This brief covers 11 crystals of space group P6_3/mmc. The c-axis thermal expansion coefficient at 300 K and heat capacity at 300 K in the table come from my PBEsol calculations in VASP. The mean atomic mass is not a calculated result. It follows directly from the formula.

```
crystal,c-axis thermal expansion coefficient at 300 K (×10⁻⁶/K),isobaric heat capacity at 300 K (J/(K·mol of atoms)),mean atomic mass (u)
BaAgAs,17.43,24.84,106.71
MoC,5.52,17.96,53.98
SrAgP,18.60,24.18,75.49
K3P,32.92,25.41,37.07
MoB2,4.01,16.01,39.19
K3As,31.86,25.54,48.05
BaAuAs,18.34,24.92,136.41
K3Bi,26.44,25.39,81.57
Ca,19.46,25.65,40.08
C,1.11,6.33,12.01
La,18.75,25.84,138.91
```

The c-axis thermal expansion coefficient at 300 K is largest for K3P and smallest for C, at 32.92 ×10⁻⁶/K and 1.11 ×10⁻⁶/K respectively. Where the c-axis thermal expansion coefficient at 300 K is larger, the heat capacity at 300 K is usually higher too. K3P and La do not fit the tendency. With 32.92 ×10⁻⁶/K against 18.75 ×10⁻⁶/K, K3P has the larger c-axis thermal expansion coefficient at 300 K, while its heat capacity at 300 K of 25.41 J/(K·mol of atoms) is lower than the 25.84 J/(K·mol of atoms) of La. Averaged over the 3 crystals that contain potassium, the c-axis thermal expansion coefficient at 300 K is 30.41 ×10⁻⁶/K, against 12.90 ×10⁻⁶/K for the rest.